Band gap, volume per atom, formation energy and density of crystals that contain chlorine

The table below gives the band gap, volume per atom, formation energy and density of 6 crystals that contain chlorine, calculated with PBE in CP2K. PBE usually gives volumes slightly larger than measured, and so densities slightly too low.

```json
[
  {"crystal": "Cs4BiSbCl12", "structure": "P-3m1", "band gap (eV)": 0.0, "volume per atom (Å³)": 37.6, "formation energy (eV/atom)": -1.42, "density (g/cm³)": 3.163},
  {"crystal": "K2WBr3Cl3", "structure": "Fmm2", "band gap (eV)": 0.0, "volume per atom (Å³)": 30.3, "formation energy (eV/atom)": -1.23, "density (g/cm³)": 3.700},
  {"crystal": "CsK3Ta2Cl12", "structure": "P-4m2", "band gap (eV)": 0.0, "volume per atom (Å³)": 29.9, "formation energy (eV/atom)": -1.71, "density (g/cm³)": 3.196},
  {"crystal": "Y4SbClO4", "structure": "P2/m", "band gap (eV)": 0.0, "volume per atom (Å³)": 18.6, "formation energy (eV/atom)": -2.90, "density (g/cm³)": 5.155},
  {"crystal": "LiCl", "structure": "CsCl type", "band gap (eV)": 4.4, "volume per atom (Å³)": 17.7, "formation energy (eV/atom)": -1.57, "density (g/cm³)": 1.989},
  {"crystal": "LiClO4", "structure": "Cmcm", "band gap (eV)": 5.0, "volume per atom (Å³)": 13.2, "formation energy (eV/atom)": -0.39, "density (g/cm³)": 2.225}
]
```

On balance, a larger band gap goes with a lower density in this set. One departure from the trend involves LiClO4 and LiCl. The band gap is 5.0 eV for LiClO4 and 4.4 eV for LiCl, whereas the density is 2.225 g/cm³ and 1.989 g/cm³ respectively, so the density of LiClO4 is higher despite its larger band gap. Of the crystals listed, Y4SbClO4 has the highest density, at 5.155 g/cm³, and LiCl the lowest density, at 1.989 g/cm³.